Calculated formation energy, lattice parameter a and density for crystals of space group I4/mcm that contain tellurium

For 13 crystals of space group I4/mcm that contain tellurium, the table reports the formation energy, lattice parameter a and density. These are calculated values: UPET was used with PET-MAD-S 1.6 throughout. The mean atomic mass needs no calculation. It is given by the formula of each crystal.

| crystal | formation energy (eV/atom) | a (Å) | mean atomic mass (u) | density (g/cm³) |
|---|---|---|---|---|
| NaGaTe2 | -0.7378 | 8.2246 | 87.0 | 4.984 |
| ZnPbTe2 | -0.3889 | 8.0443 | 131.9 | 7.621 |
| GaInTe2 | -0.3723 | 8.5262 | 109.9 | 5.921 |
| GaCuTe2 | 0.0967 | 7.6494 | 97.1 | 6.687 |
| KInTe2 | -0.9179 | 8.7108 | 102.3 | 4.847 |
| NaInTe2 | -0.7631 | 8.3152 | 98.3 | 5.201 |
| AlInTe2 | -0.4802 | 8.6457 | 99.3 | 5.241 |
| RbInTe2 | -0.9241 | 8.9245 | 113.9 | 5.089 |
| AlAuTe2 | -0.0433 | 7.9840 | 119.8 | 7.701 |
| GaAgTe2 | -0.1464 | 8.0081 | 108.2 | 6.776 |
| LiInTe2 | -0.6349 | 8.1382 | 94.2 | 5.283 |
| KAlTe2 | -0.9876 | 8.6462 | 80.3 | 4.107 |
| InTe | -0.3972 | 8.5537 | 121.2 | 6.070 |

Crystals with a higher formation energy mostly have a smaller lattice parameter a, though not in every case. GaInTe2 and LiInTe2 go against this tendency. The formation energy of GaInTe2 (-0.3723 eV/atom) is higher than that of LiInTe2 (-0.6349 eV/atom), yet its lattice parameter a (8.5262 Å) is larger than the lattice parameter a of LiInTe2 (8.1382 Å). AlInTe2 and NaInTe2 also go against the tendency. Of the two, AlInTe2 has the higher formation energy (-0.4802 eV/atom versus -0.7631 eV/atom), and still its lattice parameter a is larger, with 8.6457 Å for AlInTe2 against 8.3152 Å for NaInTe2. The largest lattice parameter a in the table belongs to RbInTe2, at 8.9245 Å. The smallest belongs to GaCuTe2, at 7.6494 Å.